**Table of distance to the site's neighbours and change in volume per atom for point defects in crystals that contain selenium**

The table lists the distance to the site's neighbours and change in volume per atom of 8 point defects in crystals that contain selenium, calculated with PBEsol in Quantum ESPRESSO 7.5.

| crystal | crystal structure | defect | mean distance to neighbours (Å) | change in volume (%) |
|---|---|---|---|---|
| Sn3Te2Se | P-3m1 | Br-doped, cell of 24 atoms | 3.1216 | 1.9 |
| PdSbSe | P2_13 | Br-doped, cell of 24 atoms | 2.7281 | 1.2 |
| ZnAlAsSe | R3m | Br-doped, cell of 28 atoms | 2.7045 | 1.0 |
| ZnHgSe2 | R3m | In-doped, −1% biaxial strain in the (0001) plane, cell of 28 atoms | 2.6022 | 0.7 |
| Cd2SeS | P3m1 | As-doped, cell of 36 atoms | 2.5758 | -0.1 |
| Hg2TeSe | P3m1 | Al-doped, cell of 36 atoms | 2.5138 | -0.4 |
| Cd4TeSeS2 | R3m | 25% Al | 2.4898 | -2.8 |
| Cd6Te2SeS3 | P3m1 | Mn-doped, cell of 36 atoms | 2.4726 | -0.9 |

On the whole, a larger distance to the site's neighbours goes with a larger change in volume per atom. Cd4TeSeS2 with 25% Al and Mn-doped Cd6Te2SeS3 go against this tendency: Cd4TeSeS2 with 25% Al has the larger distance to the site's neighbours of the two (2.4898 Å against 2.4726 Å), yet its change in volume per atom, -2.8 %, is smaller than that of Mn-doped Cd6Te2SeS3, -0.9 %.